We ran WC calculations in SIESTA 5.4.2 for 9 crystals of space group I4/mmm that contain oxygen, and the table shows the resulting volume per atom and minimum direct gap. Unlike the other columns, the mean atomic mass is worked out from the formula alone.

```
crystal  mean atomic mass (u)  volume per atom (Å³)  minimum direct gap (eV)
Cd2SiO4                    45                 10.55                      1.9
Ca2SiO4                    25                 10.61                      5.1
SrO2                       40                 13.80                      2.8
TiPb2O4                    75                 13.96                      1.4
Sr2ZrO4                    47                 15.32                      3.2
Ba2SnO4                    65                 16.54                      2.7
Ba2ZrO4                    61                 16.73                      3.1
Ta2O5                      63                 18.78                      1.5
Bi2SeO2                   106                 18.79                      1.3
```

As a rule of thumb for this set, the higher the mean atomic mass, the larger the volume per atom, with some exceptions. An example that goes the other way: the mean atomic mass of TiPb2O4 (75 u) is higher than that of Ba2ZrO4 (61 u), and still TiPb2O4 has a smaller volume per atom, 13.96 Å³ compared with 16.73 Å³. The largest volume per atom in this set belongs to Bi2SeO2 (18.79 Å³). The smallest belongs to Cd2SiO4 (10.55 Å³).